Entries: 8 crystals that contain barium. Columns: net spin moment per atom, density of states near the Fermi level and degree of spin polarisation near the Fermi level, as calculated with SCAN in VASP 6.6.1. The crystal structures had been relaxed with PBEsol before these calculations.

```
crystal    structure  net moment per atom (μB)  DOS within 0.2 eV of the Fermi level (states/eV per atom)  degree of spin polarisation (%)
BaMn2Bi2      I4/mmm                      1.75                                                        0.7                               51
BaMn2Sb2      I4/mmm                      1.65                                                        0.7                               39
BaMn2As2      I4/mmm                      0.93                                                        0.5                               32
KBaFe4As4       C2/m                      0.81                                                        0.6                                2
Ba2MnFeO6     P4/mmm                      0.70                                                        0.1                               67
BaMn2P2       I4/mmm                      0.68                                                        0.5                               20
Ba2NbFeO6     P4/mmm                      0.47                                                        0.1                               47
BaYCrCuO5       P4mm                      0.32                                                        0.2                               67
```

As a rule, though not without exceptions, a crystal with a higher density of states near the Fermi level also has a larger net spin moment per atom. BaYCrCuO5 and Ba2MnFeO6 run against this: BaYCrCuO5 has the higher density of states near the Fermi level (0.2 states/eV per atom against 0.1 states/eV per atom), yet its net spin moment per atom is smaller, 0.32 μB against 0.70 μB. The 3 crystals that contain oxygen have a mean density of states near the Fermi level of 0.1 states/eV per atom. The others average 0.6 states/eV per atom.